### Films with (11-20) faces that contain phosphorus: electron affinity, ionisation energy and band gap

Calculations with PBE in GPAW gave electron affinity, ionisation energy and band gap for 13 films with (11-20) faces that contain phosphorus, as tabulated below. The calculations used structures previously relaxed with PBEsol.

| crystal | crystal structure | film | electron affinity (eV) | ionisation energy (eV) | band gap (eV) |
|---|---|---|---|---|---|
| RbBa2PCl2(11-20) | P-6m2 | 4.5 Å | 1.92 | 3.0 | 1.10 |
| Mg3P2(11-20) | P-3m1 | 12.4 Å | 3.32 | 4.3 | 0.97 |
| LiCrPBr(11-20) | P3m1 | 7.0 Å | 4.36 | 4.6 | 0.24 |
| Mg5Si5As8P2(11-20) | – | 10 Å, P at the surface | 4.25 | 4.7 | 0.47 |
| In3Sb2P(11-20) | P3m1 | 4.5 Å | 3.44 | 4.8 | 1.39 |
| GaInSbP(11-20) | P3m1 | 8.4 Å | 3.86 | 4.8 | 0.97 |
| ScInPN(11-20) | R3m | 7.5 Å | 3.62 | 4.9 | 1.31 |
| GaIn2AsP2(11-20) | P3m1 | 8.2 Å | 3.90 | 5.1 | 1.23 |
| Al2PN(11-20) | P3m1 | 6.9 Å | 3.74 | 5.3 | 1.55 |
| Ga2PN(11-20) | P3m1 | 3.5 Å | 3.14 | 5.5 | 2.33 |
| GaAlP2(11-20) | R3m | 7.7 Å | 4.17 | 5.5 | 1.33 |
| Cd2PI(11-20) | P3m1 | 4.3 Å | 3.18 | 5.6 | 2.37 |
| Al2GaP3(11-20) | P3m1 | 3.9 Å | 3.78 | 5.9 | 2.11 |

The table shows a tendency for band gap to be larger where ionisation energy is higher. Mg5Si5As8P2(11-20) and RbBa2PCl2(11-20) do not fit this pattern. Ionisation energy is higher for Mg5Si5As8P2(11-20) (4.7 eV against 3.0 eV), while its band gap is smaller (0.47 eV against 1.10 eV). GaIn2AsP2(11-20) and In3Sb2P(11-20) also break the tendency. GaIn2AsP2(11-20) has the higher ionisation energy of the two, 5.1 eV against 4.8 eV, but its band gap of 1.23 eV is smaller than the 1.39 eV of In3Sb2P(11-20). Band gap is largest for Cd2PI(11-20) (2.37 eV) and smallest for LiCrPBr(11-20) (0.24 eV).